A computational survey of mean nearest-neighbour distance and surface energy in films with (001) faces

I calculated the mean nearest-neighbour distance and surface energy of 11 films with (001) faces with PET-OMAD-S in UPET and list the results in the table below.

| crystal | crystal structure | film | mean nearest-neighbour distance (Å) | surface energy (J/m²) |
|---|---|---|---|---|
| TiC(001) | rock salt | 17.2 Å | 2.12 | 1.960 |
| Mg2ZnO3(001) | Immm | 18.1 Å | 2.07 | 2.162 |
| ZrTi4N5(001) | I4/m | 4.3 Å | 2.05 | 1.349 |
| MgTa2O6(001) | P4_2/mnm | 13.8 Å | 1.93 | 2.246 |
| HfSi2(001) | Cmcm | 3.6 Å | 2.50 | 1.780 |
| BaF2(001) | Pnma | 12.0 Å | 2.57 | 0.434 |
| Cr2MoSi6(001) | C222 | 6.4 Å | 2.48 | 2.052 |
| AgAu4(001) | Immm | 7.4 Å | 2.78 | 1.192 |
| SrS(001) | rock salt | 8.9 Å | 2.95 | 0.426 |
| Hf2NbN3(001) | Cmcm | 6.7 Å | 2.17 | 1.291 |
| In3Ru(001) | P4_2/mnm | 7.4 Å | 2.64 | 1.405 |

I find the largest mean nearest-neighbour distance for SrS(001) and the smallest for MgTa2O6(001), at 2.95 Å and 1.93 Å respectively. In general, the surface energy is lower where the mean nearest-neighbour distance is larger, although the trend is not strict.

An exception is found for Cr2MoSi6(001) and ZrTi4N5(001): the mean nearest-neighbour distance of Cr2MoSi6(001) is larger (2.48 Å against 2.05 Å), yet its surface energy is higher (2.052 J/m² against 1.349 J/m²). HfSi2(001) and Hf2NbN3(001) form a further counterexample. Here HfSi2(001) has the larger mean nearest-neighbour distance, 2.50 Å compared with 2.17 Å for Hf2NbN3(001), whereas its surface energy, 1.780 J/m², is higher than the 1.291 J/m² found for Hf2NbN3(001). A nearly identical mean nearest-neighbour distance (2.07 Å for Mg2ZnO3(001), 2.05 Å for ZrTi4N5(001)) does not imply a similar surface energy: the values are 2.162 J/m² and 1.349 J/m².